Calculated with PBEsol in the unnamed code, the formation energy and lattice thermal conductivity at 300 K of 10 crystals that contain arsenic are listed here.

```
crystal     structure  formation energy (eV/atom)  lattice thermal conductivity at 300 K (W/(m K))
In5Sb3As2        Imm2                      -0.111                                              8.9
AlIn2BiAs2         Cm                      -0.127                                              5.5
In5SbAs4         Imm2                      -0.161                                             11.1
Ga3Sb2As         Imm2                      -0.170                                             18.6
Ga2SbAs        Pmn2_1                      -0.197                                             16.9
CuGeAsS           R3m                      -0.218                                             17.7
GaIn5AsP5        Pmm2                      -0.222                                             21.4
Ga6SbAs4P        P3m1                      -0.260                                             18.9
Al2In3As5       I-4m2                      -0.276                                             13.0
AlGa2AsP2        Imm2                      -0.420                                             35.6
```

At the ends of the lattice thermal conductivity at 300 K range stand AlIn2BiAs2, with 5.5 W/(m K), and AlGa2AsP2, with 35.6 W/(m K). Where the lattice thermal conductivity at 300 K is higher, the formation energy is mostly lower. An exception is Ga3Sb2As. Its lattice thermal conductivity at 300 K, 18.6 W/(m K), is higher than that of Al2In3As5, 13.0 W/(m K), but its formation energy, -0.170 eV/atom, is higher than the -0.276 eV/atom of Al2In3As5. The 3 crystals that contain phosphorus have a mean lattice thermal conductivity at 300 K of 25.3 W/(m K), the others one of 13.1 W/(m K).